## A comparison of volume per atom, minimum optical phonon frequency and maximum zone-centre phonon frequency without LO shift among crystals of three elements

This screening covered 6 crystals of three elements. Their volume per atom, minimum optical phonon frequency and maximum zone-centre phonon frequency without LO shift were computed with r2SCAN in VASP and are collected in the table.

| crystal | structure | volume per atom (Å³) | min. optical phonon at Γ (cm⁻¹) | max. phonon at Γ, no LO shift (cm⁻¹) |
|---|---|---|---|---|
| KMgH3 | cubic perovskite | 12.66 | 194.6 | 1214.42 |
| KCrH3 | cubic perovskite | 11.74 | 181.4 | 1091.15 |
| MgNiO2 | R-3m | 9.13 | 246.0 | 566.62 |
| CaAl2Si2 | P-3m1 | 21.07 | 127.6 | 385.53 |
| Ta6As5P | P-62m | 17.14 | 113.6 | 352.26 |
| AlCuPt2 | P4/mmm | 13.76 | 97.0 | 254.85 |

At the two ends of the volume per atom range stand CaAl2Si2, at the top with 21.07 Å³, and MgNiO2, at the bottom with 9.13 Å³. In this set, a larger volume per atom generally comes with a lower minimum optical phonon frequency, although the relation is not strict. CaAl2Si2 goes against the trend when set beside AlCuPt2. Its volume per atom is larger, 21.07 Å³ against 13.76 Å³, while its minimum optical phonon frequency is higher, 127.6 cm⁻¹ against 97.0 cm⁻¹.